For 6 crystals that contain carbon, the following table gives the density of states near the Fermi level and minimum direct gap as calculated with GFN1-xTB in tblite. The mean atomic mass is fixed by the formula, so it is not a calculated result like the rest.

| crystal | DOS within 0.2 eV of the Fermi level (states/eV per atom) | minimum direct gap (eV) | mean atomic mass (u) |
|---|---|---|---|
| Si4GeC5 (Cm) | 0.1 | 2.57 | 24.5 |
| Si3SnC4 (Cm) | 0.2 | 2.75 | 31.4 |
| Ge3SnC4 (P3m1) | 0.5 | 2.80 | 48.1 |
| Si2C3 (R3m) | 0.2 | 1.05 | 18.4 |
| SiC (R-3m) | 0.2 | 1.80 | 20.0 |
| SiC (Imm2) | 0.3 | 1.12 | 20.0 |

If you sort the crystals by minimum direct gap, the mean atomic mass generally climbs along with it, if not at every single step. Looking down the minimum direct gap column, the largest value belongs to Ge3SnC4 (2.80 eV) and the smallest to Si2C3 (1.05 eV). The minimum direct gap of Si3SnC4, 2.75 eV, is very close to that of Ge3SnC4, 2.80 eV. Their mean atomic mass is not: 31.4 u for Si3SnC4 and 48.1 u for Ge3SnC4.